### Crystals of space group R3m: formation energy and mean nearest-neighbour distance

For 12 crystals of space group R3m, the formation energy and mean nearest-neighbour distance were calculated with PET-OMat-S, using UPET. The results are given in the following table.

\begin{tabular}{lrr}
\hline
crystal & formation energy (eV/atom) & mean nearest-neighbour distance (Å) \\
\hline
TiNbCo4 & -0.23 & 2.4840 \\
V2NiPdSi2 & -0.04 & 2.3927 \\
MnCuTeSe & -0.15 & 2.6676 \\
VAuGeC & 0.87 & 2.0768 \\
ScTaPd2Sn2 & -0.55 & 2.6911 \\
Al3AsSe3 & -0.07 & 2.5862 \\
AlIn6As2N5 & 0.06 & 2.2315 \\
Y2CoAgBi2 & -0.46 & 2.7796 \\
Cd6PbS7 & -0.60 & 2.5889 \\
ZnGeAsP & -0.08 & 2.4135 \\
SnPb4Te4Se & -0.41 & 3.1769 \\
In2TeC & 0.47 & 2.3937 \\
\hline
\end{tabular}

A larger mean nearest-neighbour distance mostly goes together with a lower formation energy in this table. Against the tendency, SnPb4Te4Se shows a larger mean nearest-neighbour distance than Cd6PbS7 (3.1769 Å against 2.5889 Å) together with a higher formation energy (-0.41 eV/atom against -0.60 eV/atom). The highest formation energy in the table is that of VAuGeC, at 0.87 eV/atom, and the lowest is that of Cd6PbS7, at -0.60 eV/atom.